## Films with (001) faces: ionisation energy, electron affinity and minimum direct gap

Calculated with PBE0@PBE in GPAW 26.7.0: ionisation energy, electron affinity and minimum direct gap of 7 films with (001) faces. These calculations used structures already relaxed with PBE.

<table>
<tr><th>crystal</th><th>crystal structure</th><th>film</th><th>ionisation energy (eV)</th><th>electron affinity (eV)</th><th>minimum direct gap (eV)</th></tr>
<tr><td>PbSe(001)</td><td>rock salt</td><td>18.6 Å</td><td>5.141</td><td>3.3</td><td>1.84</td></tr>
<tr><td>CdSe2(001)</td><td>Pa-3</td><td>10.1 Å</td><td>5.818</td><td>3.8</td><td>2.31</td></tr>
<tr><td>KNaTe(001)</td><td>Pnma</td><td>14.1 Å</td><td>4.477</td><td>1.3</td><td>3.19</td></tr>
<tr><td>TlCl(001)</td><td>rock salt</td><td>13.1 Å</td><td>6.614</td><td>2.0</td><td>4.62</td></tr>
<tr><td>ZrHfO4(001)</td><td>P2_1/c</td><td>10.8 Å</td><td>8.123</td><td>2.0</td><td>6.08</td></tr>
<tr><td>KF(001)</td><td>rock salt</td><td>10.8 Å</td><td>8.175</td><td>0.4</td><td>7.77</td></tr>
<tr><td>MgF2(001)</td><td>rutile</td><td>6.2 Å</td><td>10.591</td><td>1.4</td><td>9.14</td></tr>
</table>

The table shows a tendency: a higher ionisation energy goes mostly with a larger minimum direct gap. Against the trend, PbSe(001) has a higher ionisation energy than KNaTe(001), 5.141 eV against 4.477 eV, and a minimum direct gap that is smaller, 1.84 eV against 3.19 eV. Of all entries, MgF2(001) shows the largest minimum direct gap (9.14 eV) and PbSe(001) the smallest (1.84 eV).